For 11 crystals that contain platinum, the net spin moments per atom given here were obtained from PBEsol calculations carried out with GPAW. The crystal structures used here had been relaxed beforehand with PBE. The mean atomic mass is fixed by the formula of each crystal and is therefore not a calculated quantity.

| crystal | mean atomic mass (u) | net moment per atom (μB) |
|---|---|---|
| Al6Co3AgPt2 (P-3m1) | 70 | 0.1 |
| NiPt (R-3m) | 127 | 0.5 |
| FePtSb (P-62m) | 124 | 0.9 |
| Fe2Ni4CuPt (P2/m) | 76 | 1.1 |
| CoPt (P4/mmm) | 127 | 1.1 |
| FeNiPt2 (P4/mmm) | 126 | 1.2 |
| FeCoNiPt (Pmmm) | 92 | 1.4 |
| Fe2Co7Pt (P3m1) | 72 | 1.7 |
| MnFe4Pd3Pt2 (Pm) | 99 | 1.7 |
| Mn3Fe5Pt2 (R-3m) | 83 | 1.8 |
| Fe3Pt2 (Immm) | 112 | 1.8 |

Among the 8 crystals that contain iron, the net spin moment per atom averages 1.4 μB, whereas the others give a mean of 0.6 μB. The net spin moment per atom and the mean atomic mass show no clear relation to each other in this table.